**Overview of band gaps in crystals that contain gallium**

For 10 crystals that contain gallium, we calculated the band gaps with revPBE in ABINIT 10.8.3, and the results are collected below. Structures were not relaxed in these runs but taken from a prior relaxation with PBE. The mean atomic mass was worked out from the formula of each crystal, not from the calculations.

```json
[
  {"crystal": "CsGaTe2 (C2/c)", "band gap (eV)": 1.524, "mean atomic mass (u)": 114.46},
  {"crystal": "Ga2In2Sb3P (C2)", "band gap (eV)": 0.000, "mean atomic mass (u)": 95.67},
  {"crystal": "GaInAs2 (P-4m2)", "band gap (eV)": 0.000, "mean atomic mass (u)": 83.60},
  {"crystal": "GaInAsP (P3m1)", "band gap (eV)": 0.000, "mean atomic mass (u)": 72.61},
  {"crystal": "NbGaCo2 (P4/mmm)", "band gap (eV)": 0.000, "mean atomic mass (u)": 70.12},
  {"crystal": "GaN (wurtzite)", "band gap (eV)": 1.837, "mean atomic mass (u)": 41.87},
  {"crystal": "GaAlP2 (R3m)", "band gap (eV)": 1.679, "mean atomic mass (u)": 39.66},
  {"crystal": "GaAlP2 (Ima2)", "band gap (eV)": 1.655, "mean atomic mass (u)": 39.66},
  {"crystal": "YAl2GaN4 (P3m1)", "band gap (eV)": 2.118, "mean atomic mass (u)": 33.58},
  {"crystal": "GaPO4 (I-4)", "band gap (eV)": 4.869, "mean atomic mass (u)": 27.45}
]
```

Crystals with a larger band gap mostly show a lower mean atomic mass, with some exceptions. This does not hold for CsGaTe2 and GaInAsP. The band gap of CsGaTe2 is larger (1.524 eV against 0.000 eV), but its mean atomic mass of 114.46 u is higher than the 72.61 u of GaInAsP. Taking only the 3 crystals that contain indium, the mean band gap is 0.000 eV. For the others it is 1.955 eV.